# Calculated lattice parameters a for crystals of space group I-42d that contain selenium

The following lattice parameters a of 9 crystals of space group I-42d that contain selenium were calculated with UPET 0.3.1 at the PET-MAD-S 1.6+D3(BJ) level. The formula alone fixes the mean atomic mass, so this column is not a computed result.

\begin{tabular}{lrr}
\hline
crystal & mean atomic mass (u) & a (Å) \\
\hline
InAgSe2 & 95 & 6.121 \\
GaAgSe2 & 84 & 5.994 \\
AlAgSe2 & 73 & 5.965 \\
GeSe2 & 77 & 5.778 \\
InCuSe2 & 84 & 5.766 \\
SiSe2 & 62 & 5.728 \\
GaCuSe2 & 73 & 5.584 \\
AlCuSe2 & 62 & 5.569 \\
CuBSe2 & 58 & 5.276 \\
\hline
\end{tabular}

Crystals with a higher mean atomic mass mostly have a larger lattice parameter a as well, though not without exception. InCuSe2 and AlAgSe2 go against this tendency: InCuSe2 has the higher mean atomic mass (84 u against 73 u), yet its lattice parameter a is smaller (5.766 Å against 5.965 Å). The 3 crystals that contain silver have a mean lattice parameter a of 6.027 Å, the others one of 5.617 Å.